We calculate the formation energy, minimum optical phonon frequency and shear modulus of 6 crystals of space group Pm that contain nitrogen with PET-OMat-S, using UPET 0.3.1, and collect the results in the table below.

| crystal | formation energy (eV/atom) | min. optical phonon at Γ (cm⁻¹) | shear modulus (GPa) |
|---|---|---|---|
| AlIn2SbN2 | -0.10 | 25.42 | 22.08 |
| AlIn2AsN2 | -0.12 | 40.73 | 35.29 |
| AlIn2PN2 | -0.19 | 49.14 | 42.05 |
| Al2Ga2SbN3 | -0.30 | 81.41 | 52.56 |
| Hf3Nb2Mo3N8 | -0.93 | 87.33 | 146.37 |
| CrMo3CN3 | -0.41 | 190.46 | 180.68 |

CrMo3CN3 shows the highest shear modulus in the table, at 180.68 GPa, while AlIn2SbN2 has the lowest, at 22.08 GPa. The shear modulus and the minimum optical phonon frequency put the crystals in one and the same order, with no exception. On average, the shear modulus comes to 33.14 GPa for the 3 crystals that contain indium and to 126.54 GPa for the rest. Whether all of these crystals can be made remains open, since calculations of this kind do not show it. Some exist only on paper.